## Crystals that contain oxygen, calculated degree of spin polarisation near the Fermi level and net spin moment per atom

For 9 crystals that contain oxygen, the degree of spin polarisation near the Fermi level and net spin moment per atom were calculated with PBEsol+U, using VASP. The values are given in the table below. All calculations were performed on structures previously relaxed with PBE.

| crystal | structure | degree of spin polarisation (%) | net moment per atom (μB) |
|---|---|---|---|
| Eu3CdO4 | Pm-3m | 87.9 | 2.60 |
| TiV3O6 | R3m | 98.4 | 0.30 |
| MnFeAs2O6 | Cm | 40.1 | 0.90 |
| Eu3CoO4 | Pm-3m | 31.5 | 2.83 |
| SrEu3O4 | Pm-3m | 100.0 | 2.62 |
| YTiO3 | P6_3/mmc | 7.8 | 0.04 |
| SrCaRu2O6 | P4/mmm | 0.5 | 0.38 |
| VO2 | P4_2/mnm | 100.0 | 0.33 |
| YFeO3 | cubic perovskite | 0.0 | 0.98 |

TiV3O6 (degree of spin polarisation near the Fermi level 98.4 %, net spin moment per atom 0.30 μB) and SrEu3O4 (degree of spin polarisation near the Fermi level 100.0 %, net spin moment per atom 2.62 μB) agree closely in the first property but not in the second. No clear relation between the degree of spin polarisation near the Fermi level and the net spin moment per atom is seen in this table.